Calculated volume per atom and lattice thermal conductivity at 300 K, crystals of space group P3m1

The following table holds volume per atom and lattice thermal conductivity at 300 K of 7 crystals of space group P3m1, as computed with PET-OMat-S in UPET. The column of mean atomic mass comes from the chemical formula alone.

| crystal | volume per atom (Å³) | mean atomic mass (u) | lattice thermal conductivity at 300 K (W/(m K)) |
|---|---|---|---|
| SiGe2Sn3 | 29.5 | 88.2 | 25 |
| Cd3Se2S | 28.6 | 87.9 | 6 |
| Al5InSb6 | 31.2 | 81.7 | 13 |
| Al5InAs6 | 24.5 | 58.3 | 23 |
| Al5InP6 | 21.7 | 36.3 | 33 |
| Al2InN3 | 12.4 | 35.1 | 70 |
| Al5InN6 | 11.5 | 27.8 | 90 |

Among these crystals, Al5InN6 shows the highest lattice thermal conductivity at 300 K (90 W/(m K)), while Cd3Se2S shows the lowest (6 W/(m K)). The lattice thermal conductivity at 300 K and the volume per atom tend to move in opposite directions: a higher lattice thermal conductivity at 300 K usually comes with a smaller volume per atom. SiGe2Sn3 and Cd3Se2S do not fit the tendency. With the higher lattice thermal conductivity at 300 K (25 W/(m K) against 6 W/(m K)), SiGe2Sn3 still has the larger volume per atom (29.5 Å³ against 28.6 Å³).